### Computed formation energy and minimum direct gap of crystals of four elements

The table lists formation energy and minimum direct gap for 7 crystals of four elements, all calculated with rMS-RPBEl in VASP.

```
crystal      structure  formation energy (eV/atom)  minimum direct gap (eV)
Ba2BiSbO6          R-3                       -1.90                     2.72
Ba2BiPO6         Fm-3m                       -1.96                     2.92
Ba2BiAsO6        Fm-3m                       -1.80                     2.38
Mg2HfGeSe6          R3                       -0.81                     0.31
Sc3AgAs2Se2      P-4m2                       -0.93                     1.56
TaAlPb2O6       P4/mmm                       -2.00                     1.68
Al3AgAs2Se2      P-4m2                       -0.53                     1.44
```

Looking down the minimum direct gap column, the values run from 0.31 eV for Mg2HfGeSe6 to 2.92 eV for Ba2BiPO6. Set side by side, formation energy and minimum direct gap mostly run against each other, a higher formation energy going with a smaller minimum direct gap.

Not every pair follows the tendency. The formation energy of Ba2BiSbO6 is higher than that of TaAlPb2O6 (-1.90 eV/atom versus -2.00 eV/atom), while its minimum direct gap of 2.72 eV is larger than the 1.68 eV of TaAlPb2O6. Mean minimum direct gap: 2.67 eV for the 3 crystals that contain bismuth, 1.25 eV for all others.